In the table that follows, 10 copper vacancies are listed together with their maximum shift of a host atom, defect formation energy and outward shift of the neighbours, as calculated with r2SCAN in VASP.

```
crystal    crystal structure                                      defect  max. shift of a host atom (Å)  defect formation energy (eV)  mean outward shift of neighbours (Å)
Al6CuPt2               P-3m1                Cu vacancy, cell of 35 atoms                           0.03                           1.7                                 -0.01
GaInCu2O4              P-3m1                Cu vacancy, cell of 31 atoms                           0.08                           1.3                                  0.06
AlGaCu          half-Heusler                Cu vacancy, cell of 23 atoms                           0.09                           1.3                                 -0.07
CeCu2Si2              I4/mmm                Cu vacancy, cell of 24 atoms                           0.07                           1.2                                 -0.05
ScCu2IN2               P-6m2                Cu vacancy, cell of 23 atoms                           0.16                           1.1                                  0.12
Cu3SbS4                I-42m  Cu vacancy (site 1 of 2), cell of 31 atoms                           0.07                           0.7                                 -0.04
SrCuP               P6_3/mmc                Cu vacancy, cell of 23 atoms                           0.09                           0.6                                  0.07
Cu3N               ReO3 type                Cu vacancy, cell of 31 atoms                           0.07                           0.6                                  0.02
InCuSe2                P-4m2                Cu vacancy, cell of 31 atoms                           0.06                           0.5                                 -0.06
GaCuTe2                I-42d                Cu vacancy, cell of 31 atoms                           0.11                           0.4                                 -0.11
```

Of all entries, the maximum shift of a host atom of the Cu vacancy in ScCu2IN2 is the largest, with 0.16 Å. The maximum shift of a host atom of the Cu vacancy in Al6CuPt2 is the smallest, with 0.03 Å. When the entries are compared, no systematic connection is found between the maximum shift of a host atom and the defect formation energy.